## Electron affinity and ionisation energy for a set of films that contain oxygen

This table holds calculated values of the electron affinity and ionisation energy for 10 films that contain oxygen, obtained with PBEsol+D3(BJ) in VASP 6.6.1. The crystal structures come from an earlier relaxation with PBEsol.

| crystal | crystal structure | film | electron affinity (eV) | ionisation energy (eV) |
|---|---|---|---|---|
| Ga2O3(100) | C2/m | 17.9 Å | 4.9 | 7.1 |
| ZnCuO2(110) | Pmma | 7.9 Å | 4.7 | 4.8 |
| Cu2O(111) | Pn-3m | 4.9 Å | 4.5 | 5.2 |
| SnO2(0001) | P3_121 | 12.5 Å | 5.8 | 7.3 |
| Bi2TeO2(101) | – | 8 Å, Bi at the surface | 3.2 | 4.1 |
| Mg3Zn2O5(001) | Immm | 15.0 Å | 3.0 | 4.3 |
| LaBiTeO2(101) | – | 8 Å, La at the surface | 1.2 | 2.4 |
| Ba2SnPbO6(100) | – | 9 Å, O at the surface | 5.5 | 5.9 |
| InCu3O2(0001) | R-3m | 13.0 Å | 4.0 | 4.3 |
| SiO2(110) | C222_1 | 13.1 Å | 4.9 | 7.0 |

In most cases, a crystal with a larger electron affinity also has a higher ionisation energy. The tendency does not hold for Ba2SnPbO6(100) and Ga2O3(100). With 5.5 eV against 4.9 eV, Ba2SnPbO6(100) has the larger electron affinity, yet its ionisation energy is lower: 5.9 eV against 7.1 eV.